### Crystals that contain oxygen: band gaps

For 9 crystals that contain oxygen, the table gives the band gaps as calculated with RPBE in SIESTA. Before these calculations, the crystal structures are relaxed with PBEsol. Only the mean atomic mass derives from the formula itself, not from the calculations.

| crystal | structure | mean atomic mass (u) | band gap (eV) |
|---|---|---|---|
| Al2SiO5 | P-1 | 20.26 | 5.7 |
| HfTiO4 | C2/m | 48.39 | 2.8 |
| Ga2CdO4 | spinel | 45.12 | 1.9 |
| Ca2MnNiO6 | P4/mmm | 28.98 | 0.0 |
| Zr3TiO8 | Pm-3m | 37.46 | 1.7 |
| LiMn2O4 | spinel | 25.83 | 0.0 |
| BaSrTi2O6 | R3m | 41.67 | 2.1 |
| La2TiCoO6 | P4/mmm | 48.06 | 0.0 |
| HfTiCd2O6 | R3 | 54.72 | 2.7 |

The band gap and the mean atomic mass show no clear relation in this table.

RPBE usually underestimates band gaps relative to measurement.